Using CP2K with LDA, the density, mean nearest-neighbour distance and effective electron mass were calculated for 11 crystals that contain gallium, and the results are gathered in the table. The mean atomic mass is not a calculated result but follows directly from the chemical formula.

```
crystal      structure  density (g/cm³)  mean atomic mass (u)  mean nearest-neighbour distance (Å)  electron mass (mₑ)
GaInCu2O4         C2/m              6.5                  47.0                               1.8854                0.45
ZnGa2S4            I-4              4.0                  47.6                               2.2768                0.21
GaN              P-6m2              5.4                  41.9                               1.8414                0.18
AlGa2InSe6          Cm              5.5                  75.5                               2.4501                0.16
Zn2GaIn3O8          Cm              6.6                  48.1                               1.9896                0.16
AlGa2P2N         I-4m2              4.0                  40.4                               2.1769                0.15
GaInS2           P-6m2              4.5                  62.2                               2.4131                0.15
GaAl3As4         P-43m              4.2                  56.3                               2.4366                0.14
Al2Ga2SbAs3         Pm              4.7                  67.5                               2.4594                0.08
GaAlSb2             Cm              5.0                  85.1                               2.6265                0.08
AlGa2Sb3         I-4m2              5.3                  88.6                               2.6275                0.04
```

The mean atomic mass and the mean nearest-neighbour distance tend to rise together, with a higher mean atomic mass generally accompanied by a larger mean nearest-neighbour distance. GaInCu2O4 does not fit this tendency: its mean atomic mass is higher than that of AlGa2P2N (47.0 u against 40.4 u), yet its mean nearest-neighbour distance is smaller (1.8854 Å against 2.1769 Å). Although GaInCu2O4 and ZnGa2S4 are almost identical in mean atomic mass (47.0 u versus 47.6 u), they differ noticeably in mean nearest-neighbour distance (1.8854 Å versus 2.2768 Å). Of all entries, AlGa2Sb3 shows the largest mean nearest-neighbour distance, 2.6275 Å, and GaN the smallest, 1.8414 Å. Calculations of this kind do not tell us whether all of these crystals can actually be made, and some of them exist only on paper.